The table below gives the lattice parameter c and volume per atom of 7 crystals of space group I4/m that contain nitrogen, all calculated with PBEsol in GPAW.

| crystal | c (Å) | volume per atom (Å³) |
|---|---|---|
| Sb4N5 | 4.5847 | 14.762 |
| YSc4N5 | 4.5622 | 11.778 |
| Sc4InN5 | 4.4932 | 11.409 |
| Ta4N5 | 4.2629 | 11.033 |
| Nb4N5 | 4.2557 | 10.966 |
| Sc4AlN5 | 4.4215 | 10.643 |
| HfTi4N5 | 4.2888 | 9.826 |

Broadly, the larger the volume per atom, the larger the lattice parameter c, though the rule is not strict. There are exceptions, such as Ta4N5 compared with Sc4AlN5. The volume per atom is larger for Ta4N5, at 11.033 Å³ rather than 10.643 Å³, and yet the lattice parameter c is smaller, at 4.2629 Å rather than 4.4215 Å.

The same happens with Nb4N5 and HfTi4N5. Nb4N5 has the larger volume per atom, at 10.966 Å³ compared with 9.826 Å³, and yet its lattice parameter c is smaller, at 4.2557 Å compared with 4.2888 Å for HfTi4N5. The volume per atom is largest for Sb4N5, at 14.762 Å³, and smallest for HfTi4N5, at 9.826 Å³.